## Computed formation energy and Debye temperature of selected crystals that contain molybdenum

Table contents: formation energy and Debye temperature of 17 crystals that contain molybdenum, from PET-OMAD-S calculations performed with UPET. Unlike the other columns, the mean atomic mass follows from the chemical formula rather than from calculation.

```
crystal     structure  formation energy (eV/atom)  elastic Debye temperature (K)  mean atomic mass (u)
W3Mo            Fm-3m                      -0.002                          341.7                161.87
Al2W5Mo         P-4m2                      -0.070                          399.8                133.64
W2MoSn6          C222                       0.308                          305.5                130.65
NbWMo2           Cmmm                      -0.037                          352.1                117.16
Mo6SbTe8          R-3                      -0.136                          182.3                114.55
MoSn2          P6_222                       0.100                          333.6                111.12
NbMo3           Fm-3m                      -0.078                          380.9                 95.19
NbMo3            P2/m                      -0.057                          377.8                 95.19
NbMo           P2_1/m                      -0.066                          329.5                 94.43
TiMo3            R-3m                      -0.117                          373.4                 83.93
Hf4Mo2CN5       P-3m1                      -1.192                          485.4                 82.33
Hf2Mo3N5         R-3m                      -0.922                          337.8                 71.49
V2Ru3MoSi3       Amm2                      -0.485                          500.6                 65.03
MoP2             C2/m                      -0.638                          566.0                 52.63
TiMoSi2         P-6m2                      -0.434                          465.7                 50.00
HfTi2MoSi8         Pm                      -0.565                          523.1                 49.57
ZrTiMoN3         I4mm                      -1.374                          537.2                 46.18
```

W2MoSn6 has the highest formation energy in the table (0.308 eV/atom), and ZrTiMoN3 has the lowest formation energy (-1.374 eV/atom). Crystals with a higher mean atomic mass tend to have a higher formation energy. For Al2W5Mo and MoSn2 the trend does not hold: Al2W5Mo has the higher mean atomic mass (133.64 u, 111.12 u for MoSn2), and its formation energy of -0.070 eV/atom is lower than the 0.100 eV/atom of MoSn2. Mo6SbTe8 and NbMo also depart from the trend. Mo6SbTe8 has the higher mean atomic mass (114.55 u against 94.43 u), but its formation energy is lower than that of NbMo (-0.136 eV/atom against -0.066 eV/atom).

Whether each of these crystals can be made is not addressed by calculations of this kind, and some exist only in computation.